The following table holds the Poisson's ratio, minimum optical phonon frequency and Young's modulus of 12 crystals that contain silicon. Each value was obtained from a MACE-MPA-0 calculation in MACE 0.3.16.

| crystal | structure | Poisson's ratio | min. optical phonon at Γ (cm⁻¹) | Young's modulus (GPa) |
|---|---|---|---|---|
| TiSi2GeO8 | P-1 | 0.2318 | 167.61 | 387 |
| TaSiC2 | R3m | 0.3518 | 131.93 | 148 |
| Ca6AuSiN2 | Fm-3m | 0.2420 | 16.95 | 86 |
| CoNiPdSi6 | P3m1 | 0.3812 | 50.75 | 120 |
| Fe2Co4SiPb | R-3m | 0.3344 | 107.87 | 172 |
| LuNbSiGeO8 | I-4m2 | 0.3228 | 120.36 | 214 |
| YScSi2O7 | C2 | 0.3040 | 126.69 | 166 |
| NbWSiC | R3m | 0.3432 | 96.93 | 160 |
| Hf2CoNi3Si4 | C222 | 0.2890 | 75.15 | 211 |
| Ni3RuSiGe3 | Pm | 0.3100 | 100.82 | 161 |
| Si3Se2O4 | C2 | 0.3118 | 23.01 | 78 |
| Zr3Si2O10 | C2/m | 0.2435 | 51.31 | 119 |

Crystals with a higher Young's modulus tend to have a higher minimum optical phonon frequency as well. Compare Hf2CoNi3Si4 with TaSiC2. The Young's modulus is 211 GPa for Hf2CoNi3Si4 and 148 GPa for TaSiC2. The minimum optical phonon frequency, however, is 75.15 cm⁻¹ for Hf2CoNi3Si4 and 131.93 cm⁻¹ for TaSiC2, so it is lower for Hf2CoNi3Si4. Of all crystals in the table, TiSi2GeO8 has the highest minimum optical phonon frequency, at 167.61 cm⁻¹. The lowest minimum optical phonon frequency belongs to Ca6AuSiN2, at 16.95 cm⁻¹.